## Effective electron mass, band gap and effective hole mass across crystals that contain gallium

The table below lists the effective electron mass, band gap and effective hole mass of 14 crystals that contain gallium, calculated with PBEsol+D3(BJ) in GPAW 26.7.0. The crystal structures used here had been relaxed beforehand with PBE.

<table>
<tr><th>crystal</th><th>electron mass (mₑ)</th><th>band gap (eV)</th><th>hole mass (mₑ)</th></tr>
<tr><td>AlGa2InSe6 (Cm)</td><td>0.158</td><td>0.4</td><td>0.791</td></tr>
<tr><td>Al2GaIn2As4P (Cm)</td><td>0.043</td><td>0.5</td><td>0.102</td></tr>
<tr><td>AlGaSbAs (I2_12_12_1)</td><td>0.041</td><td>0.5</td><td>0.097</td></tr>
<tr><td>Ga4Ag4TeSeS6 (P1)</td><td>0.096</td><td>0.6</td><td>0.264</td></tr>
<tr><td>Ga2InN3 (Imm2)</td><td>0.074</td><td>0.6</td><td>0.190</td></tr>
<tr><td>Al2Ga2InAs4P (Cm)</td><td>0.053</td><td>0.7</td><td>0.126</td></tr>
<tr><td>GaInP2 (P-4m2)</td><td>0.062</td><td>0.7</td><td>0.135</td></tr>
<tr><td>Ga2AsP (Cm)</td><td>0.053</td><td>0.8</td><td>0.119</td></tr>
<tr><td>Al2Ga3As4P (Cm)</td><td>0.066</td><td>1.0</td><td>0.149</td></tr>
<tr><td>GaAl3As4 (Pm)</td><td>0.099</td><td>1.0</td><td>0.206</td></tr>
<tr><td>Ga5InP6 (Cm)</td><td>0.128</td><td>1.0</td><td>0.225</td></tr>
<tr><td>AlGa2AsP2 (P3m1)</td><td>0.137</td><td>1.2</td><td>0.200</td></tr>
<tr><td>AlGa5N6 (Cm)</td><td>0.183</td><td>2.1</td><td>0.440</td></tr>
<tr><td>Na2AlGaSi4O12 (C2)</td><td>0.441</td><td>4.5</td><td>5.214</td></tr>
</table>

The largest effective hole mass in the set belongs to Na2AlGaSi4O12 (5.214 mₑ), and the smallest belongs to AlGaSbAs (0.097 mₑ). Crystals with a larger effective electron mass tend to have a larger effective hole mass as well, though the trend is not strict. Not every pair follows it, however. For AlGa2AsP2 the effective electron mass is 0.137 mₑ and for Ga4Ag4TeSeS6 it is 0.096 mₑ, so AlGa2AsP2 has the larger effective electron mass, but its effective hole mass of 0.200 mₑ is smaller than the 0.264 mₑ found for Ga4Ag4TeSeS6.